This table lists the elastic constant C11, mean nearest-neighbour distance and elastic constant C44 of 8 crystals that contain iridium. All values were calculated with MACE-MPA-0 in MACE.

| crystal | C11 (GPa) | mean nearest-neighbour distance (Å) | C44 (GPa) |
|---|---|---|---|
| IrRuSi4 (R-3m) | 214.75 | 2.4549 | 7 |
| ZnIrAs2 (R3m) | 58.32 | 2.3983 | 7 |
| Ti6AgIr (Pm-3) | 178.43 | 2.5391 | 24 |
| Hf2NiIr (P4/mmm) | 173.08 | 2.7879 | 50 |
| Sr2TiIrO6 (P4/mmm) | 269.19 | 2.1359 | 67 |
| PdIrRu2Si2 (P-6m2) | 350.16 | 2.4971 | 76 |
| Al2CuIr (P4/mmm) | 223.68 | 2.5842 | 99 |
| NiCuIr2 (I4/mmm) | 360.22 | 2.6224 | 142 |

Now compare elastic constant C44 and elastic constant C11. Crystals with a higher elastic constant C44 mostly have a higher elastic constant C11 as well. This is a tendency, not a strict rule. Not every pair follows the trend. For Hf2NiIr the elastic constant C44 is 50 GPa and the elastic constant C11 is 173.08 GPa. For IrRuSi4 they are 7 GPa and 214.75 GPa. So Hf2NiIr has the higher elastic constant C44, but its elastic constant C11 is lower.